The table lists the mean nearest-neighbour distance, maximum zone-centre phonon frequency without LO shift and formation energy of 9 crystals that contain barium, calculated with PBEsol in VASP.

\begin{tabular}{lrrrr}
\hline
crystal & structure & mean nearest-neighbour distance (Å) & max. phonon at Γ, no LO shift (cm⁻¹) & formation energy (eV/atom) \\
\hline
BaNb2PbO6 & Fm-3m & 2.1951 & 720.7 & -2.5597 \\
Ba2SiGeO6 & Fm-3m & 2.0461 & 679.0 & -2.4951 \\
Ba2InSbO6 & Fm-3m & 2.1948 & 747.6 & -2.2786 \\
Ba3CdO4 & Amm2 & 2.4508 & 398.5 & -2.1874 \\
BaTiS3 & R3m & 2.5009 & 345.9 & -1.6892 \\
BaSrSn2Se6 & Imm2 & 2.7881 & 202.7 & -0.9177 \\
BaMoSe4 & I4\_1/a & 2.4781 & 352.7 & -0.7661 \\
BaSi2 & P4\_132 & 2.7346 & 367.9 & -0.4337 \\
BaCdFeH6 & F-43m & 1.8081 & 1702.9 & -0.1931 \\
\hline
\end{tabular}

A higher maximum zone-centre phonon frequency without LO shift is, in most cases, accompanied by a smaller mean nearest-neighbour distance. BaNb2PbO6 departs from this trend. Its maximum zone-centre phonon frequency without LO shift is higher than that of Ba2SiGeO6 (720.7 cm⁻¹ against 679.0 cm⁻¹), yet its mean nearest-neighbour distance is larger (2.1951 Å against 2.0461 Å). BaCdFeH6 has the highest maximum zone-centre phonon frequency without LO shift in the table, and BaSrSn2Se6 has the lowest maximum zone-centre phonon frequency without LO shift.